For 9 crystals that contain oxygen we collect here the density, mean nearest-neighbour distance and band gap, obtained from calculations with TM in VASP. The mean atomic mass column needs no calculation, since it is fixed by the formula of each crystal.

```
crystal	density (g/cm³)	mean nearest-neighbour distance (Å)	band gap (eV)	mean atomic mass (u)
La2SnPbO2 (P4mm)	7.549	2.64	0.00	106.0
LaPbO (P4/nmm)	8.447	2.66	0.00	120.7
SnO2 (rutile)	6.780	2.07	1.11	50.2
SrMnSeO6 (P312)	4.641	1.90	1.14	35.3
SrMnSO6 (P312)	4.245	1.79	1.33	30.1
BaTiO3 (cubic perovskite)	6.051	2.17	1.90	46.6
Ta3NbO10 (Cm)	6.769	1.94	1.99	56.8
Al3GaO6 (R3)	4.632	1.87	4.93	24.7
BeO (wurtzite)	3.015	1.65	7.62	12.5
```

There is a general tendency for the band gap to be smaller where the density is higher. Compare Ta3NbO10 with SrMnSeO6. Although Ta3NbO10 has the higher density (6.769 g/cm³ versus 4.641 g/cm³), its band gap of 1.99 eV is larger than that of SrMnSeO6, which is 1.14 eV. It is instructive to look at SrMnSeO6 and Al3GaO6. Their density hardly differs (4.641 g/cm³, 4.632 g/cm³), but the band gap of SrMnSeO6 is 1.14 eV and that of Al3GaO6 is 4.93 eV.